The table lists the ionisation energy, band gap and electron affinity of 10 sheets that contain selenium, calculated with vdW-DF-cx in VASP. The crystal structures come from a prior relaxation with PBE+D3(BJ).

```json
[
  {"crystal": "GeAsSe", "form": "3 layers", "ionisation energy (eV)": 5.625, "band gap (eV)": 1.538, "electron affinity (eV)": 4.087},
  {"crystal": "Al2TeSe", "form": "2 layers", "ionisation energy (eV)": 5.425, "band gap (eV)": 1.416, "electron affinity (eV)": 4.009},
  {"crystal": "PtSe2", "form": "single layer", "ionisation energy (eV)": 5.758, "band gap (eV)": 1.313, "electron affinity (eV)": 4.445},
  {"crystal": "In2SeS", "form": "2 layers", "ionisation energy (eV)": 5.884, "band gap (eV)": 1.185, "electron affinity (eV)": 4.699},
  {"crystal": "Mo2Se3S", "form": "2 layers", "ionisation energy (eV)": 5.511, "band gap (eV)": 1.149, "electron affinity (eV)": 4.362},
  {"crystal": "WSe2", "form": "3 layers", "ionisation energy (eV)": 4.989, "band gap (eV)": 1.061, "electron affinity (eV)": 3.928},
  {"crystal": "WMoSe4", "form": "4 layers", "ionisation energy (eV)": 5.021, "band gap (eV)": 0.868, "electron affinity (eV)": 4.152},
  {"crystal": "SnSe2", "form": "2 layers", "ionisation energy (eV)": 6.026, "band gap (eV)": 0.596, "electron affinity (eV)": 5.430},
  {"crystal": "ZrHf2Se6", "form": "2 layers", "ionisation energy (eV)": 5.558, "band gap (eV)": 0.323, "electron affinity (eV)": 5.235},
  {"crystal": "GeSn2Se6", "form": "2 layers", "ionisation energy (eV)": 5.859, "band gap (eV)": 0.226, "electron affinity (eV)": 5.632}
]
```

SnSe2 has the highest ionisation energy in the table, at 6.026 eV, and WSe2 the lowest, at 4.989 eV. In general, the ionisation energy rises with the electron affinity, although not in every case. The tendency does not hold between Mo2Se3S and GeAsSe: the electron affinity is 4.362 eV for Mo2Se3S and 4.087 eV for GeAsSe, but the ionisation energy is 5.511 eV for Mo2Se3S and 5.625 eV for GeAsSe, so Mo2Se3S has the lower ionisation energy.